**Results for crystals of space group Cm: mean nearest-neighbour distance, net spin moment per atom, density and band gap**

For this report I calculated the mean nearest-neighbour distance, net spin moment per atom, density and band gap of 8 crystals of space group Cm with PBEsol, using the unnamed plane-wave code, and the results are collected in the table.

| crystal | mean nearest-neighbour distance (Å) | net moment per atom (μB) | density (g/cm³) | band gap (eV) |
|---|---|---|---|---|
| NbVMn2O7 | 1.8322 | 0.909 | 4.3 | 0.437 |
| Fe6CoNi2Pd2Pt | 2.5122 | 1.665 | 10.5 | 0.000 |
| Co3Rh2Ir | 2.5266 | 0.939 | 13.0 | 0.000 |
| Ta4Co6CuRh | 2.4676 | 0.183 | 13.5 | 0.000 |
| InCo2Cu | 2.4774 | 0.652 | 9.5 | 0.000 |
| Hf5Cr2WN8 | 2.1609 | 0.115 | 12.5 | 0.000 |
| Mn5Fe5Si2B4 | 2.0901 | 1.043 | 7.1 | 0.000 |
| MgCoCu2O4 | 1.9081 | 0.000 | 5.1 | 0.000 |

In general I found that a higher density goes together with a larger mean nearest-neighbour distance, but not in every case. For Ta4Co6CuRh and Fe6CoNi2Pd2Pt, the relation is reversed. The density of Ta4Co6CuRh is higher (13.5 g/cm³ against 10.5 g/cm³), but its mean nearest-neighbour distance is smaller (2.4676 Å against 2.5122 Å). Hf5Cr2WN8 and InCo2Cu also do not follow the pattern. With 12.5 g/cm³, Hf5Cr2WN8 has the higher density of the two (InCo2Cu has 9.5 g/cm³), but its mean nearest-neighbour distance is smaller: 2.1609 Å for Hf5Cr2WN8 and 2.4774 Å for InCo2Cu. The density ranges from 4.3 g/cm³ for NbVMn2O7 to 13.5 g/cm³ for Ta4Co6CuRh.